The table below lists the refractive index, band gap and static permittivity of 15 crystals of space group Pm-3m, calculated with PBEsol in Quantum ESPRESSO. Mean atomic masses were not computed in this study but derived from the formulas.

\begin{tabular}{lrrrr}
\hline
crystal & long-wavelength refractive index & mean atomic mass (u) & band gap (eV) & static relative permittivity \\
\hline
Sr4Te3Se & 2.465 & 102 & 1.621 & 13 \\
SrCa3Te4 & 2.603 & 90 & 1.367 & 13 \\
Sr4TeS3 & 2.291 & 72 & 2.001 & 14 \\
Sr3SbCl3 & 2.128 & 70 & 1.529 & 16 \\
Ba3SrCl8 & 1.744 & 65 & 5.020 & 8 \\
Sr3AsCl3 & 2.125 & 63 & 1.491 & 10 \\
Sr3PCl3 & 2.108 & 57 & 1.478 & 10 \\
BaSr3Cl8 & 1.739 & 57 & 5.188 & 8 \\
Ba3CdF8 & 1.591 & 56 & 4.559 & 10 \\
Ba3SrF8 & 1.547 & 54 & 6.503 & 8 \\
BaSr3F8 & 1.523 & 46 & 6.544 & 8 \\
Na8SeS3 & 1.916 & 30 & 2.275 & 7 \\
GaAl3N4 & 2.415 & 26 & 1.768 & 24 \\
Mg3ZnO4 & 1.942 & 25 & 2.246 & 13 \\
Li8SeS3 & 2.021 & 19 & 2.919 & 8 \\
\hline
\end{tabular}

In this set, a higher refractive index generally comes with a smaller band gap, although the relation is not strict. Compare GaAl3N4 and Sr3PCl3. The refractive index of GaAl3N4 (2.415) is higher than that of Sr3PCl3 (2.108), but the band gap of GaAl3N4 (1.768 eV) is larger than that of Sr3PCl3 (1.478 eV). The refractive index climbs without a break along Sr3PCl3 2.108, Sr3AsCl3 2.125, Sr3SbCl3 2.128, where one element is replaced by the one below it in the periodic table. SrCa3Te4 has the highest refractive index in the set, at 2.603, while the lowest refractive index belongs to BaSr3F8, at 1.523.

As is usual for PBEsol, the calculated band gaps tend to be smaller than measured ones.